Below are Fermi velocity and density of states near the Fermi level of 9 crystals that contain oxygen, calculated with PBE+U using GPAW. The structures used here had earlier been relaxed with PBE. The mean atomic mass is not a calculated result. It follows from the formula.

| crystal | structure | mean atomic mass (u) | mean Fermi velocity (×10⁵ m/s) | DOS within 0.2 eV of the Fermi level (states/eV per atom) |
|---|---|---|---|---|
| InCuO2 | P4mm | 53 | 5.2 | 0.3 |
| ZnSnO2 | P-6m2 | 54 | 5.1 | 0.2 |
| CuScO2 | P4/mmm | 35 | 5.0 | 0.3 |
| FeO | rock salt | 36 | 3.6 | 0.6 |
| CuO | P4_2/mmc | 40 | 3.4 | 0.5 |
| MgCuO2 | P-6m2 | 30 | 3.4 | 0.3 |
| ZnCuO2 | P-6m2 | 40 | 3.0 | 0.5 |
| CaPdSO | Pmmm | 49 | 2.9 | 0.6 |
| MgCuO2 | R-3m | 30 | 1.4 | 0.8 |

As a rule, the entries with a higher density of states near the Fermi level are those with a lower Fermi velocity. The trend does not hold for FeO and ZnCuO2. Although the density of states near the Fermi level of FeO is higher (0.6 states/eV per atom versus 0.5 states/eV per atom), its Fermi velocity is higher (3.6 ×10⁵ m/s versus 3.0 ×10⁵ m/s). Fermi velocity ranges from 1.4 ×10⁵ m/s for MgCuO2 (R-3m) up to 5.2 ×10⁵ m/s for InCuO2.